This table covers 12 crystals of the NiAs type. Their formation energy and lattice parameter c come from rev-vdW-DF2 calculations run in VASP.

\begin{tabular}{lrr}
\hline
crystal & formation energy (eV/atom) & c (Å) \\
\hline
AsS & 0.16 & 7.22 \\
BeS & -0.73 & 5.25 \\
GaSe & -0.37 & 6.75 \\
CuTe & 0.00 & 5.32 \\
PaN & -1.33 & 6.07 \\
FeS & -0.44 & 5.08 \\
GeS & -0.26 & 6.74 \\
MoN & -0.61 & 5.68 \\
FeSe & -0.12 & 4.97 \\
BS & 0.77 & 5.43 \\
CdSe & -0.45 & 6.67 \\
GeSe & -0.17 & 6.95 \\
\hline
\end{tabular}

The formation energy ranges from −1.33 eV/atom for PaN to 0.77 eV/atom for BS. The formation energy and the lattice parameter c vary here without an evident connection.